## Lattice parameter b, formation energy, density and lattice parameter c of crystals of space group P1 that contain platinum

This table covers 8 crystals of space group P1 that contain platinum. The columns give lattice parameter b, formation energy, density and lattice parameter c, calculated with PBEsol in the unnamed plane-wave code.

| crystal | b (Å) | formation energy (eV/atom) | density (g/cm³) | c (Å) |
|---|---|---|---|---|
| PdPt3Si2Ge2 | 6.038 | -0.62 | 12.0 | 7.26 |
| La2AuPt3SiSn3 | 6.186 | -0.81 | 11.0 | 6.42 |
| La2AuPt3Si3Sn | 5.924 | -0.91 | 10.7 | 6.25 |
| Al8Ag3Au4Pt | 6.430 | -0.37 | 9.5 | 6.47 |
| Ni2PtRuSi2Ge2 | 5.991 | -0.52 | 9.3 | 6.88 |
| PdPt3Te2Se2S4 | 5.789 | -0.30 | 7.7 | 8.14 |
| Pd3PtTe2Se2S4 | 5.799 | -0.29 | 6.7 | 8.05 |
| Sr4Ca2Li3Pt3 | 7.470 | -0.45 | 4.8 | 7.83 |

The lattice parameter c is largest for PdPt3Te2Se2S4 (8.14 Å) and smallest for La2AuPt3Si3Sn (6.25 Å). Sorted by lattice parameter c, the crystals show a mostly rising formation energy. A crystal with a larger lattice parameter c usually has a higher formation energy.

PdPt3Si2Ge2 does not follow this. Its lattice parameter c is larger than that of Al8Ag3Au4Pt, 7.26 Å against 6.47 Å. Yet its formation energy is lower: -0.62 eV/atom against -0.37 eV/atom. Split the table by whether the crystals contain gold. The 3 that do have a mean lattice parameter c of 6.38 Å. The others have a mean of 7.63 Å. The lattice parameter c is almost equal for La2AuPt3SiSn3 (6.42 Å) and Al8Ag3Au4Pt (6.47 Å). The formation energy is not: -0.81 eV/atom for La2AuPt3SiSn3, -0.37 eV/atom for Al8Ag3Au4Pt.